**Band gap and density of crystals that contain lanthanum**

To get a feel for how such data can be read, we start from a table of 10 crystals that contain lanthanum. Their band gap and density were calculated with r2SCAN in VASP 6.6.1. The mean atomic mass in the table is not a result of the calculations. It follows directly from the chemical formula.

```json
[
  {"crystal": "NaLaHf2O6", "structure": "I-42m", "band gap (eV)": 4.6, "mean atomic mass (u)": 61.49, "density (g/cm³)": 7.75},
  {"crystal": "NaLaZrHfO6", "structure": "I-4", "band gap (eV)": 4.4, "mean atomic mass (u)": 52.76, "density (g/cm³)": 6.55},
  {"crystal": "La3YO6", "structure": "Pm", "band gap (eV)": 4.2, "mean atomic mass (u)": 60.16, "density (g/cm³)": 6.37},
  {"crystal": "La3YTa2Nb2O16", "structure": "C2", "band gap (eV)": 4.2, "mean atomic mass (u)": 54.56, "density (g/cm³)": 6.73},
  {"crystal": "LaFe2Ge2", "structure": "I4/mmm", "band gap (eV)": 0.0, "mean atomic mass (u)": 79.17, "density (g/cm³)": 7.67},
  {"crystal": "La2Zn6Sn3", "structure": "P-62m", "band gap (eV)": 0.0, "mean atomic mass (u)": 93.29, "density (g/cm³)": 7.06},
  {"crystal": "La2MgBiO6", "structure": "R-3", "band gap (eV)": 0.0, "mean atomic mass (u)": 60.71, "density (g/cm³)": 7.14},
  {"crystal": "LaIr3B2", "structure": "P6/mmm", "band gap (eV)": 0.0, "mean atomic mass (u)": 122.86, "density (g/cm³)": 14.64},
  {"crystal": "LaNiO3", "structure": "R-3c", "band gap (eV)": 0.0, "mean atomic mass (u)": 49.12, "density (g/cm³)": 7.33},
  {"crystal": "LaY", "structure": "R3m", "band gap (eV)": 0.0, "mean atomic mass (u)": 113.91, "density (g/cm³)": 5.37}
]
```

If we sort the table by density, LaIr3B2 comes out on top with 14.64 g/cm³, and LaY sits at the bottom with 5.37 g/cm³. If we compare the density with the mean atomic mass, no clear pattern appears in these data.